Log entry, point defects in crystals that contain nitrogen: density of states near the Fermi level, distance to the site's neighbours and change in volume per atom

Below are calculated density of states near the Fermi level, distance to the site's neighbours and change in volume per atom for 6 point defects in crystals that contain nitrogen. The method throughout is r2SCAN, and the code is VASP 6.6.1.

| crystal | crystal structure | defect | DOS within 0.4 eV of the Fermi level (states/eV per atom) | mean distance to neighbours (Å) | change in volume (%) |
|---|---|---|---|---|---|
| HfTi6N7 | I4/mmm | 7.14% S | 0.37 | 2.5073 | 5.8 |
| Ti2CN | Cmmm | 12.5% Sn | 0.30 | 2.1904 | 4.1 |
| Ti5C2N3 | C2/m | 16.7% B | 0.29 | 2.1717 | 1.7 |
| Ga4PN3 | P3m1 | Mg-doped, cell of 32 atoms | 0.05 | 2.0561 | 0.3 |
| Nb2CN | R-3m | 7.14% Ti | 0.31 | 2.1900 | -0.8 |
| ZrHfTiN3 | P3m1 | V-doped, cell of 24 atoms | 0.39 | 2.2101 | -1.9 |

The distance to the site's neighbours ranges from 2.0561 Å for Mg-doped Ga4PN3 up to 2.5073 Å for HfTi6N7 with 7.14% S. On the whole, the distance to the site's neighbours goes up as the density of states near the Fermi level goes up. Expect some exceptions. For Nb2CN with 7.14% Ti and Ti2CN with 12.5% Sn the rule breaks down. The density of states near the Fermi level is 0.31 states/eV per atom for Nb2CN with 7.14% Ti and 0.30 states/eV per atom for Ti2CN with 12.5% Sn, while the distance to the site's neighbours is 2.1900 Å for Nb2CN with 7.14% Ti and 2.1904 Å for Ti2CN with 12.5% Sn, so the distance to the site's neighbours of Nb2CN with 7.14% Ti is smaller.